# Formation energy, maximum zone-centre phonon frequency without LO shift and minimum optical phonon frequency of crystals of space group Cm that contain oxygen: calculated values

Calculations with SevenNet-0 in SevenNet gave the formation energy, maximum zone-centre phonon frequency without LO shift and minimum optical phonon frequency of 8 crystals of space group Cm that contain oxygen, which the table reports. The calculations do not determine the mean atomic mass, which the formula gives.

```
crystal,formation energy (eV/atom),"max. phonon at Γ, no LO shift (cm⁻¹)",mean atomic mass (u),min. optical phonon at Γ (cm⁻¹)
Zr3GeO8,-2.8719,769.63,39.52,-85.14
ScAl2InO6,-2.7090,751.60,30.97,36.72
Sc2Al3InCu3O12,-2.2073,654.50,31.82,53.56
Zn2CuO3,-1.0988,499.16,40.38,55.07
La2SiGeO7,-2.9240,930.36,44.59,59.47
Mg2Zn5O7,-1.8050,549.61,34.82,86.99
Sc2SiGeO7,-2.8922,1039.81,27.51,91.30
Y2SiGeO7,-2.9467,984.13,35.50,92.44
```

Of all entries, Sc2SiGeO7 has the highest maximum zone-centre phonon frequency without LO shift (1039.81 cm⁻¹) and Zn2CuO3 the lowest maximum zone-centre phonon frequency without LO shift (499.16 cm⁻¹). Across the table, the maximum zone-centre phonon frequency without LO shift mostly decreases as the formation energy increases. The tendency does not hold for Sc2SiGeO7 compared with La2SiGeO7. Although the formation energy of Sc2SiGeO7 is higher, at −2.8922 eV/atom against −2.9240 eV/atom, its maximum zone-centre phonon frequency without LO shift of 1039.81 cm⁻¹ is higher than the 930.36 cm⁻¹ of La2SiGeO7. Replacing one element by the next one down its group gives the series Sc2SiGeO7 1039.81 cm⁻¹, Y2SiGeO7 984.13 cm⁻¹, La2SiGeO7 930.36 cm⁻¹. The maximum zone-centre phonon frequency without LO shift decreases at each step. Averaged over the 3 crystals that contain silicon, the maximum zone-centre phonon frequency without LO shift is 984.77 cm⁻¹. For the remaining crystals it is 644.90 cm⁻¹. The table lists phonon frequencies, with imaginary frequencies entered as negative numbers. Any negative entry means the structure is not stable in this arrangement.